## Calculated defect formation energy and maximum gap near the Fermi level of potassium vacancies

The values of defect formation energy and maximum gap near the Fermi level in this table are calculated, not measured. They come from r2SCAN runs in VASP for 13 potassium vacancies.

| crystal | crystal structure | defect | defect formation energy (eV) | max. gap near the Fermi level (eV) |
|---|---|---|---|---|
| KBe2BO3F2 | R32 | K vacancy, cell of 35 atoms | 7.115 | 7.215 |
| KMgBi | P4/nmm | K vacancy, cell of 23 atoms | 1.898 | 1.031 |
| KPd2O3 | R-3m | K vacancy, cell of 23 atoms | 3.090 | 0.720 |
| KBr | CsCl type | K vacancy, cell of 31 atoms | 4.550 | 4.830 |
| K2Ga3 | I4/mmm | K vacancy (16-fold site), cell of 29 atoms | 0.712 | 0.524 |
| KNiF3 | cubic perovskite | K vacancy, cell of 39 atoms | 5.476 | 2.966 |
| K3NbO8 | I-42m | K vacancy (12-fold site), cell of 23 atoms | 4.597 | 3.070 |
| CsKTl2O2 | P-1 | K vacancy, cell of 35 atoms | 2.550 | 1.669 |
| KNiPS4 | P4_2/mnm | K vacancy, cell of 27 atoms | 3.489 | 1.052 |
| K2PO3F | Pnma | K vacancy (7-fold site), cell of 27 atoms | 5.553 | 5.428 |
| KSnP | P6_3mc | K vacancy, cell of 23 atoms | 1.928 | 1.191 |
| KMgF3 | cubic perovskite | K vacancy, cell of 39 atoms | 7.325 | 8.313 |
| KNbO3 | Amm2 | K vacancy, cell of 29 atoms | 5.075 | 2.515 |

- In this table, the defect formation energy tends to be higher where the maximum gap near the Fermi level is larger.
- The K vacancy in KBr and the K vacancy in KNiF3 do not fit the tendency. The maximum gap near the Fermi level is 4.830 eV for the K vacancy in KBr and 2.966 eV for the K vacancy in KNiF3. The defect formation energy is 4.550 eV for the K vacancy in KBr and 5.476 eV for the K vacancy in KNiF3, so the defect formation energy of the K vacancy in KBr is lower.
- The defect formation energy is highest for the K vacancy in KMgF3, with 7.325 eV. It is lowest for the K vacancy in K2Ga3, with 0.712 eV.

The energies given are for neutral defects. Atoms are taken from or returned to the pure elements.